All 7 films with (001) faces in the table were run through GPAW 26.7.0 with PBE to obtain their band gap, ionisation energy and electron affinity. Structures were relaxed beforehand with PBEsol.

| crystal | crystal structure | film | band gap (eV) | ionisation energy (eV) | electron affinity (eV) |
|---|---|---|---|---|---|
| HfGeO4(001) | I4_1/a | 10.4 Å | 3.83 | 7.54 | 3.71 |
| NaZnF3(001) | Pnma | 10.8 Å | 3.79 | 7.20 | 3.40 |
| TiO2(001) | Pbcn | 12.2 Å | 2.49 | 6.87 | 4.38 |
| YGaO3(001) | C2/m | 6.0 Å | 2.24 | 6.37 | 4.13 |
| Si(001) | diamond | 9.5 Å, H-capped | 1.36 | 5.03 | 3.67 |
| Ta3N5(001) | – | 10 Å, Ta at the surface | 1.21 | 4.68 | 3.47 |
| PbSe(001) | rock salt | 15.2 Å | 0.66 | 4.23 | 3.57 |

Without a single exception, ranking by ionisation energy gives the same order as ranking by band gap. Those that contain oxygen, 3 in number, average a band gap of 2.85 eV. For the other crystals the mean is 1.76 eV.